### Point defects in crystals that contain germanium and their computed maximum shift of a host atom, outward shift of the neighbours and maximum gap near the Fermi level

Here we have 7 point defects in crystals that contain germanium. Their maximum shift of a host atom, outward shift of the neighbours and maximum gap near the Fermi level were computed with PBEsol, using the unnamed plane-wave code.

| crystal | crystal structure | defect | max. shift of a host atom (Å) | mean outward shift of neighbours (Å) | max. gap near the Fermi level (eV) |
|---|---|---|---|---|---|
| SiGe3O8 | C2/m | Ge-on-Si antisite, cell of 48 atoms | 0.1 | 0.08 | 2.217 |
| Y2SiGeO7 | Cm | Si-on-Ge antisite, cell of 55 atoms | 0.1 | -0.10 | 4.497 |
| GeSnO4 | Cmmm | Ge-on-Sn antisite, cell of 24 atoms | 0.1 | -0.10 | 0.688 |
| ZrSi4GeN8 | C2/m | Zr-on-Ge antisite, cell of 56 atoms | 0.1 | 0.12 | 1.131 |
| Si3Ge3N8 | P-6 | Si vacancy, cell of 41 atoms | 0.2 | 0.08 | 2.466 |
| Si2Ge3SnN8 | Pm | Sn-on-Ge antisite (site 1 of 3), cell of 42 atoms | 0.3 | 0.15 | 2.165 |
| Mg2HfGeO6 | R3 | Ge vacancy, cell of 39 atoms | 0.3 | 0.27 | 3.635 |

There is a clear tendency in the table for a larger maximum shift of a host atom to come with a larger outward shift of the neighbours. The tendency does not hold for the Si vacancy in Si3Ge3N8 compared with the Zr-on-Ge antisite in ZrSi4GeN8. Although the maximum shift of a host atom of the Si vacancy in Si3Ge3N8 is larger, at 0.2 Å against 0.1 Å, its outward shift of the neighbours of 0.08 Å is smaller than the 0.12 Å of the Zr-on-Ge antisite in ZrSi4GeN8.